The table below lists the band gap and volume per atom of 14 crystals of four elements, as calculated with PBE+D3 in CP2K. The mean atomic mass listed here is derived from the formula, not computed by the workflow.

| crystal | structure | band gap (eV) | mean atomic mass (u) | volume per atom (Å³) |
|---|---|---|---|---|
| BaSrAs4O12 | P2/m | 2.86 | 39.81 | 13.714 |
| Sn4Te2Se5S | P3m1 | 0.00 | 96.41 | 27.824 |
| K2NaAlAs2 | Ibam | 1.24 | 46.34 | 26.990 |
| Ca4B3SbO10 | Cm | 2.67 | 26.36 | 13.043 |
| Mg2Cd2Te3Se | C2 | 1.25 | 91.90 | 32.552 |
| Mg4SiSnO8 | F-43m | 3.03 | 26.57 | 10.790 |
| Li4In2SbAs | P4/mmm | 0.00 | 56.76 | 18.507 |
| AlGaIn2P4 | Pmm2 | 1.21 | 56.28 | 23.159 |
| ZnCdTeSe | P3m1 | 0.68 | 96.09 | 28.788 |
| Ag4Te6CO | P-62m | 0.00 | 102.09 | 24.563 |
| Cs3RbBr2Cl2 | I4/mmm | 4.33 | 89.36 | 47.082 |
| GaInSbP | R3m | 0.00 | 84.32 | 27.843 |
| MgCdSi2As4 | I-4 | 1.11 | 61.57 | 23.713 |
| Al4TeSeS2 | P3m1 | 0.61 | 47.33 | 24.881 |

Comparing the columns shows that a larger volume per atom mostly accompanies a higher mean atomic mass, even if the pattern has exceptions. A counterexample appears with Ag4Te6CO and Cs3RbBr2Cl2: with 102.09 u against 89.36 u, Ag4Te6CO has the higher mean atomic mass, and still its volume per atom is smaller, at 24.563 Å³ compared with 47.082 Å³. Among all entries, Cs3RbBr2Cl2 shows the largest volume per atom and Mg4SiSnO8 the smallest volume per atom, with values of 47.082 Å³ and 10.790 Å³ respectively.